Below are 9 point defects in crystals that contain oxygen with their change in volume per atom, density of states near the Fermi level and distance to the site's neighbours, all computed at the PBEsol level using VASP.

| crystal | crystal structure | defect | change in volume (%) | DOS within 0.4 eV of the Fermi level (states/eV per atom) | mean distance to neighbours (Å) |
|---|---|---|---|---|---|
| TiHClO | Pmm2 | 25% Te | 6.0 | 0.5 | 2.49 |
| Ru3PbO8 | C2/m | Sb-doped, cell of 24 atoms | 2.1 | 0.6 | 2.00 |
| IrO2 | Pa-3 | 12.5% F | 2.0 | 0.6 | 2.09 |
| CuBiTeO | P4/nmm | Zn-doped, cell of 32 atoms | 1.3 | 0.1 | 2.79 |
| ReO3 | ReO3 type | W-doped, cell of 32 atoms | 0.3 | 0.2 | 1.90 |
| Ba2CuO3 | Immm | 16.7% N | 0.1 | 0.4 | 1.95 |
| AgO | P4_2/mmc | 6.25% N | -0.6 | 0.5 | 2.06 |
| ZrWCO | R3m | Ti-doped, cell of 28 atoms | -2.1 | 0.3 | 2.12 |
| CsO2 | I4/mmm | Ba-doped, cell of 24 atoms | -4.6 | 1.3 | 2.77 |

Here the distance to the site's neighbours does not follow the density of states near the Fermi level in any obvious way. In this set, the distance to the site's neighbours is largest for Zn-doped CuBiTeO (2.79 Å) and smallest for W-doped ReO3 (1.90 Å).